# Crystals that contain germanium: formation energy, transverse speed of sound and density

Calculated with PBEsol in the unnamed code, the formation energy, transverse speed of sound and density of 12 crystals that contain germanium are set out below.

```
crystal       structure  formation energy (eV/atom)  transverse speed of sound (km/s)  density (g/cm³)
HfRu2Ge          P4/mmm                       −0.54                              2.48             12.5
Zr4PdPt3Ge4       P-43m                       −0.98                              2.55              9.7
Mn3Ge2Pb         P6/mmm                       −0.01                              3.02              9.1
NbMn2Ge            Ama2                       −0.19                              3.31              8.9
Mn3Ge             Pm-3n                       −0.08                              3.09              8.8
Ac2ZnGe         Heusler                       −0.42                              1.59              8.7
BaGe2PbO6        P4/mmm                       −1.82                              3.71              8.4
Li3Co4Ni2Ge3       Imm2                       −0.31                              3.58              7.7
GeSn4Te5             I4                       −0.24                              2.05              6.5
SiGe5N8             I-4                       −0.28                              4.43              5.4
Cd2SiGeAs4          I-4                       −0.08                              2.39              5.3
TiGe3N4O2            P1                       −0.91                              3.43              4.0
```

The transverse speed of sound ranges from 1.59 km/s for Ac2ZnGe to 4.43 km/s for SiGe5N8. No clear pattern links the density to the transverse speed of sound in these data. With densities of 8.8 g/cm³ and 8.7 g/cm³, Mn3Ge and Ac2ZnGe are hardly distinguishable by density, yet the transverse speed of sound is 3.09 km/s for the one and 1.59 km/s for the other.